# Formation energy and mean nearest-neighbour distance across crystals that contain indium

The table lists formation energy and mean nearest-neighbour distance for 12 crystals that contain indium, all computed with PBEsol in VASP.

```
crystal                 formation energy (eV/atom)  mean nearest-neighbour distance (Å)
LaIn3 (Cu3Au type)                          -0.526                                 3.33
LuMgIn3Tl3 (P-4m2)                          -0.130                                 3.21
In5Ag7 (Imm2)                               -0.019                                 2.89
Cs2InAgBr2Cl4 (I4/mmm)                      -1.385                                 2.81
In6Br3N (Fm-3m)                              0.108                                 2.75
GaIn2Sb3 (Cm)                               -0.077                                 2.72
In2NiCu4Ag (Pm)                             -0.001                                 2.59
Ga4In2Sb3As3 (P3m1)                         -0.165                                 2.54
Ga3InB2P6 (P3m1)                            -0.091                                 2.18
Ga5In3C6 (Pm)                                0.765                                 2.04
InCuO (C2/m)                                -0.457                                 1.98
InB2N3 (C2/m)                               -0.438                                 1.56
```

In this set, the mean nearest-neighbour distance shows no clear trend with the formation energy. At 0.765 eV/atom, the formation energy of Ga5In3C6 is the highest here. The formation energy of Cs2InAgBr2Cl4, -1.385 eV/atom, is the lowest.